The table below gives the ionisation energy, electron affinity and band gap of 14 films with (11-20) faces. All values were obtained from r2SCAN+D3(BJ) calculations carried out in VASP. All calculations were carried out on structures relaxed beforehand with PBEsol.

```
crystal,crystal structure,film,ionisation energy (eV),electron affinity (eV),band gap (eV)
NaBiS2(11-20),R-3m,8.0 Å,4.92,2.804,2.115
AlAs(11-20),wurtzite,10.0 Å,5.74,3.838,1.905
InSb(11-20),wurtzite,9.2 Å,4.98,3.709,1.272
SiGeSn2(11-20),R3m,"4.3 Å, H-capped",5.07,3.043,2.029
InCuO2(11-20),P6_3/mmc,5.0 Å,4.58,4.111,0.473
ZnHg4Se5(11-20),R3m,4.3 Å,5.61,4.021,1.589
Zn2TeS(11-20),P3m1,4.0 Å,6.10,2.675,3.429
Ga3In2As5(11-20),R3m,6.2 Å,5.18,4.646,0.538
Al3GaSb4(11-20),R3m,4.4 Å,5.26,3.707,1.554
MgSnN2(11-20),R3m,5.1 Å,5.10,4.771,0.328
Sr2PH(11-20),P3m1,8.8 Å,3.34,1.731,1.610
NaSnN(11-20),P6_3mc,8.3 Å,3.55,2.808,0.742
Na2Li2TeSe(11-20),R3m,9.4 Å,4.64,1.816,2.828
CdO(11-20),wurtzite,7.3 Å,6.11,5.096,1.012
```

The largest band gap in the table is that of Zn2TeS(11-20) (3.429 eV), and the smallest is that of MgSnN2(11-20) (0.328 eV). In general, the electron affinity tends to be smaller where the band gap is larger. This tendency is not without exceptions. AlAs(11-20) has a larger band gap than NaSnN(11-20) (1.905 eV against 0.742 eV), yet its electron affinity is larger (3.838 eV against 2.808 eV). ZnHg4Se5(11-20) and Sr2PH(11-20) are almost indistinguishable in band gap (1.589 eV against 1.610 eV), yet their electron affinity differs substantially, being 4.021 eV for ZnHg4Se5(11-20) and 1.731 eV for Sr2PH(11-20). The 3 crystals that contain indium have a mean band gap of 0.761 eV, compared with 1.740 eV for the remainder.